## Calculated maximum atomic spin moment, defect formation energy and gap between filled and empty levels for bromine vacancies in crystals that contain bromine

Below are the maximum atomic spin moment, defect formation energy and gap between filled and empty levels for 9 bromine vacancies in crystals that contain bromine. All values were calculated with PBE using GPAW 26.7.0.

| crystal | crystal structure | defect | max. spin moment of an atom (μB) | defect formation energy (eV) | gap between filled and empty levels (eV) |
|---|---|---|---|---|---|
| CsLiBr2 | P4/nmm | Br vacancy (6-fold site), cell of 31 atoms | 0.03 | 4.16 | 0.18 |
| K3BrCl2 | P-3m1 | Br vacancy, cell of 35 atoms | 0.01 | 4.13 | 0.06 |
| SrBr2 | Pnma | Br vacancy (3-fold site), cell of 23 atoms | 0.03 | 4.07 | 0.24 |
| NaLiBrCl | R3m | Br vacancy, cell of 27 atoms | 0.02 | 4.03 | 0.25 |
| Li4BrCl3 | Cmmm | Br vacancy, cell of 31 atoms | 0.01 | 4.00 | 0.63 |
| CdBr2 | – | Br vacancy, sheet, cell of 35 atoms | 0.05 | 2.98 | 0.18 |
| BeBr2 | P3_121 | Br vacancy, cell of 26 atoms | 0.12 | 2.58 | 0.72 |
| CsKPdBr4 | Pmmm | Br vacancy, cell of 27 atoms | 0.58 | 1.98 | 0.38 |
| LiBr | rock salt | Br vacancy, cell of 53 atoms | 0.01 | 0.87 | 0.56 |

A higher defect formation energy mostly goes with a smaller gap between filled and empty levels in this table. The Br vacancy in NaLiBrCl goes against this tendency. Its defect formation energy is higher than that of the Br vacancy in CdBr2 (4.03 eV against 2.98 eV), yet its gap between filled and empty levels, 0.25 eV, is larger than the 0.18 eV of the Br vacancy in CdBr2.

Although the Br vacancy in NaLiBrCl and the Br vacancy in Li4BrCl3 match closely in defect formation energy, at 4.03 eV and 4.00 eV, their gap between filled and empty levels is clearly different, 0.25 eV against 0.63 eV. At the top of the range of gap between filled and empty levels is the Br vacancy in BeBr2 with 0.72 eV. At the bottom is the Br vacancy in K3BrCl2 with 0.06 eV. The defects are neutral, and their energies are for atoms exchanged with the pure elements.